PBE calculations in VASP gave the Poisson's ratio and elastic constant C33 listed here for 16 crystals of four elements.

```
crystal     structure  Poisson's ratio  C33 (GPa)
MnAlNiPd         P4mm           0.3797        155
SnPbTeS           R3m           0.3772         40
Cd2HgSeS2        P3m1           0.3555         82
Mg3Cd3Se5S       P3m1           0.3495         74
ZrNiPtSi2       I-4m2           0.3376        293
ZnCdGe2O6          R3           0.3070        103
Cs2Rb2PI         R-3m           0.3035          9
BaTiAl2O6         R-3           0.2940        191
Zn4TeSeS2       P-4m2           0.2917         79
K2Ca2BiAs        P4mm           0.2807         31
Sr3CaPtO6        R-3c           0.2699        215
AlGaSbP          P3m1           0.2497        129
Ge2SnTeSe2       P3m1           0.2342         36
AlB2SbP2         P3m1           0.2140        252
LiNbTeO6           R3           0.1692        245
Li2AlGaGe2        R3m           0.1648        120
```

At 0.3797, the Poisson's ratio of MnAlNiPd is the highest in the table. At 0.1648, that of Li2AlGaGe2 is the lowest. There is no clear link between elastic constant C33 and Poisson's ratio here.